This table gives calculated surface energy and work function for 10 films with (010) faces that contain nitrogen. The method is PBE, and the calculations were done in VASP 6.6.1.

```
crystal         crystal structure   film  surface energy (J/m²)  work function (eV)
HfTi2CN2(010)                Immm  8.9 Å                   1.32               2.975
AlGa2As2N(010)               Imm2  5.7 Å                   0.61               4.477
ZrTiNbN3(010)                Imm2  8.9 Å                   1.28               2.648
ZrHfNbN3(010)                Imm2  6.7 Å                   1.41               2.380
HfTiVN3(010)                 Imm2  8.7 Å                   1.26               2.852
Hf2TiN3(010)                 Immm  6.7 Å                   1.40               2.397
HfNbN2(010)                  C2/m  6.1 Å                   2.33               3.893
Nb2CN(010)                   C2/m  4.7 Å                   2.65               3.963
Ti5CN4(010)                  Immm  8.5 Å                   1.29               3.104
ZrTi5N6(010)                 C2/m  9.2 Å                   2.61               3.163
```

Sorted by surface energy, the crystals show no orderly pattern in their work functions. The surface energy is highest for Nb2CN(010), at 2.65 J/m², and lowest for AlGa2As2N(010), at 0.61 J/m².